## The maximum atomic spin moment, gap between filled and empty levels, distance to the site's neighbours and substitution energy of point defects in crystals that contain oxygen from calculation

Using the unnamed code and HSE06, we determined the maximum atomic spin moment, gap between filled and empty levels, distance to the site's neighbours and substitution energy of 8 point defects in crystals that contain oxygen. The table summarizes these results.

| crystal | crystal structure | defect | max. spin moment of an atom (μB) | gap between filled and empty levels (eV) | mean distance to neighbours (Å) | substitution energy (eV) |
|---|---|---|---|---|---|---|
| ZrO2 | P2_1/c | Mn-doped, cell of 24 atoms | 2.78 | 3.326 | 2.092 | 7.0 |
| BaLa2PdO5 | P4/mbm | Fe-doped, cell of 36 atoms | 3.52 | 3.270 | 1.971 | −1.3 |
| LiNbO3 | R3c | La-doped, cell of 40 atoms | 0.62 | 2.176 | 2.342 | 4.8 |
| La2O3 | P-3m1 | Eu-doped, cell of 45 atoms | 5.97 | 3.359 | 2.456 | 1.5 |
| ZnAlNO | Pca2_1 | C-doped, cell of 32 atoms | 0.46 | 1.715 | 1.969 | 4.7 |
| Ca2Sn3O8 | C2/m | Ga-doped, cell of 26 atoms | 0.23 | 0.420 | 1.993 | 2.2 |
| MgSiO3 | C2/c | Bi-doped, cell of 40 atoms | 0.24 | 1.562 | 2.078 | 8.2 |
| Ta2VO6 | P4_2/mnm | Bi-doped, cell of 36 atoms | 2.33 | 1.172 | 2.269 | 5.8 |

A larger maximum atomic spin moment was, as a rule, accompanied by a larger gap between filled and empty levels. The comparison of Bi-doped Ta2VO6 with C-doped ZnAlNO ran counter to this: a maximum atomic spin moment of 2.33 μB against 0.46 μB came with a gap between filled and empty levels of 1.172 eV against 1.715 eV, so the gap between filled and empty levels of Bi-doped Ta2VO6 was smaller. The calculations placed Eu-doped La2O3 at the top of the range in maximum atomic spin moment, with 5.97 μB, and Ga-doped Ca2Sn3O8 at the bottom, with 0.23 μB. All defects were neutral. Defect energies were calculated with the pure elements as the source and sink of exchanged atoms.